### Young's modulus, Debye temperature, Poisson's ratio and bulk modulus for a set of crystals of two elements

Using MACE 0.3.16 and MACE-MPA-0, we calculated the Young's modulus, Debye temperature, Poisson's ratio and bulk modulus of 10 crystals of two elements, and the table that follows lists them for each crystal.

```
crystal           Young's modulus (GPa)  elastic Debye temperature (K)  Poisson's ratio  bulk modulus (GPa)
PdS (rock salt)                    74.2                            258           0.3904                 113
ZnSe (wurtzite)                    67.8                            263           0.3079                  59
NiPt7 (P2/m)                      170.5                            242           0.3851                 247
ZrNb (Cmmm)                        60.7                            210           0.4097                 112
GeB4 (Cm)                         202.0                            697           0.2726                 148
Al4Cu (C2/m)                       53.8                            309           0.3940                  85
HfO2 (Pca2_1)                     268.7                            471           0.2842                 208
AlRe3 (R-3m)                      200.2                            286           0.3964                 322
SnTe (rock salt)                   52.6                            189           0.2677                  38
Co3Cu (Cmmm)                      236.5                            475           0.2996                 197
```

As for the Young's modulus, the two ends of the range are marked by HfO2 with 268.7 GPa and by SnTe with 52.6 GPa. Crystals with a higher bulk modulus tend to have a higher Young's modulus as well. Not every pair follows the trend. Compare NiPt7 and GeB4: the bulk modulus is 247 GPa for NiPt7 and 148 GPa for GeB4, while the Young's modulus is 170.5 GPa and 202.0 GPa, so here the Young's modulus is lower for the crystal whose bulk modulus is higher.